For 11 crystals of space group I4/mmm that contain antimony, the table gives the volume per atom and density as we calculate them with PBEsol, using Quantum ESPRESSO 7.5. Unlike the other columns, the mean atomic mass follows directly from the formula.

```
crystal         volume per atom (Å³)  density (g/cm³)  mean atomic mass (u)
Na3Sb                         25.897              3.1                    48
Cs4NaLiSb2Cl12                29.890              3.4                    62
Ca2Sb                         30.558              3.7                    67
Ca4Sb2O                       24.786              4.0                    60
Sr4Sb2O                       29.629              4.9                    87
Ba8Sb4H2O                     33.050              5.4                   107
BaCrSb2                       28.586              6.3                   108
La2Sb                         31.458              7.0                   133
Hf4Sb4C                       29.115              7.7                   135
Pb4Sb2O                       27.530              9.4                   155
MgReBiSb                      22.195             10.1                   135
```

Of all entries, Ba8Sb4H2O shows the largest volume per atom (33.050 Å³) and MgReBiSb the smallest volume per atom (22.195 Å³). The density does not follow the volume per atom in any clear way in this set. The density in g/cm³ is 1.6605 times the mean atomic mass in u divided by the volume per atom in Å³.

Calculations like these cannot tell whether every listed crystal can be made, and some exist only on paper.